Calculation setup: PET-OMat-S, code UPET. The table gives formation energy, density and mean nearest-neighbour distance for 8 crystals of space group P-4m2.

| crystal | formation energy (eV/atom) | density (g/cm³) | mean nearest-neighbour distance (Å) |
|---|---|---|---|
| ZrTlCuN2 | -0.3544 | 6.905 | 2.29 |
| Ca2SnPb3Sb2 | -0.3605 | 7.524 | 3.44 |
| Ca2Pb3Sb3 | -0.3678 | 7.525 | 3.40 |
| V3Ga2Fe3N2 | -0.4434 | 7.028 | 2.08 |
| Y4MnFe3Si4 | -0.6280 | 5.343 | 2.55 |
| MgMnSe2 | -0.8308 | 3.749 | 2.56 |
| ZrHfSe4 | -1.0508 | 6.652 | 2.66 |
| ZrHfS4 | -1.3277 | 5.296 | 2.52 |

As a rule, density and formation energy go up together here: a higher density mostly comes with a higher formation energy. Ca2Pb3Sb3 goes against this: its density is higher than that of ZrTlCuN2 (7.525 g/cm³ against 6.905 g/cm³), yet its formation energy is lower (-0.3678 eV/atom against -0.3544 eV/atom).